## Computed band gap and ionisation energy of selected films with (11-20) faces

Calculated values of band gap and ionisation energy are given below for 10 films with (11-20) faces. All were obtained with LDA in SIESTA. The crystal structures had been relaxed beforehand with PBEsol.

| crystal | crystal structure | film | band gap (eV) | ionisation energy (eV) |
|---|---|---|---|---|
| MgZn2CdO4(11-20) | P3m1 | 8.3 Å | 1.235 | 5.7 |
| Zn4TeSe2S(11-20) | P3m1 | 6.0 Å | 2.380 | 5.9 |
| GeSnTeSe(11-20) | R3m | 8.4 Å | 0.631 | 4.8 |
| ZnSiN2(11-20) | R-3m | 5.6 Å | 1.315 | 5.5 |
| GaIn2AsP2(11-20) | P3m1 | 4.1 Å | 1.725 | 5.5 |
| ScGaO3(11-20) | R3c | 7.7 Å | 2.813 | 6.9 |
| NaAgBrCl(11-20) | R3m | 6.1 Å | 2.573 | 5.4 |
| LiGaS2(11-20) | P3m1 | 7.6 Å | 1.943 | 6.1 |
| Cs4CuRhC4(11-20) | P-3m1 | 11.2 Å | 0.974 | 1.9 |
| LiNbO3(11-20) | R3c | 10.3 Å | 3.003 | 7.2 |

On the whole, the band gap is larger where the ionisation energy is higher, although the tendency is not strict. An exception is seen for MgZn2CdO4(11-20) and NaAgBrCl(11-20): MgZn2CdO4(11-20) has the higher ionisation energy of the two (5.7 eV against 5.4 eV), yet its band gap is smaller (1.235 eV against 2.573 eV).